**Mean nearest-neighbour distance, formation energy and lattice parameter b of crystals of space group P2/m**

The mean nearest-neighbour distance, formation energy and lattice parameter b shown for the following 16 crystals of space group P2/m were obtained by calculation, with rVV10 as the method and VASP as the code. The mean atomic mass comes from the formula of each crystal rather than from the calculations.

| crystal | mean atomic mass (u) | mean nearest-neighbour distance (Å) | formation energy (eV/atom) | b (Å) |
|---|---|---|---|---|
| VSnAs2Cl2 | 65.07 | 2.49 | -0.53 | 3.31 |
| PtMoSe4 | 101.15 | 2.58 | -0.23 | 3.62 |
| PtWSe4 | 115.80 | 2.58 | -0.17 | 3.62 |
| HfPdS4 | 68.86 | 2.48 | -0.93 | 3.65 |
| NbPt3Se4S4 | 93.52 | 2.52 | -0.45 | 3.66 |
| ZrPdS4 | 54.31 | 2.49 | -0.92 | 3.67 |
| ZrPt3Se4S4 | 93.38 | 2.53 | -0.60 | 3.71 |
| NbPtSe4 | 100.64 | 2.60 | -0.44 | 3.72 |
| TiPtSe4 | 93.14 | 2.59 | -0.64 | 3.72 |
| TiSnSe4 | 80.41 | 2.64 | -0.64 | 3.74 |
| Pt3SnSe4S4 | 95.67 | 2.53 | -0.38 | 3.74 |
| TiFeTe4 | 102.35 | 2.69 | -0.29 | 3.85 |
| TiPdTe4 | 110.78 | 2.78 | -0.39 | 4.01 |
| HfPtTe4 | 147.33 | 2.82 | -0.45 | 4.09 |
| Ge2Sn4Te3Se3 | 103.32 | 3.07 | -0.29 | 4.37 |
| WMo3 | 117.92 | 2.76 | 0.00 | 4.52 |

On the whole, the lattice parameter b and the mean nearest-neighbour distance rise together: a larger lattice parameter b mostly goes with a larger mean nearest-neighbour distance. For ZrPdS4 and PtMoSe4, the relation is reversed. The lattice parameter b of ZrPdS4 is larger (3.67 Å against 3.62 Å), but its mean nearest-neighbour distance is smaller (2.49 Å against 2.58 Å). The mean nearest-neighbour distance is largest for Ge2Sn4Te3Se3 and smallest for HfPdS4, with values of 3.07 Å and 2.48 Å.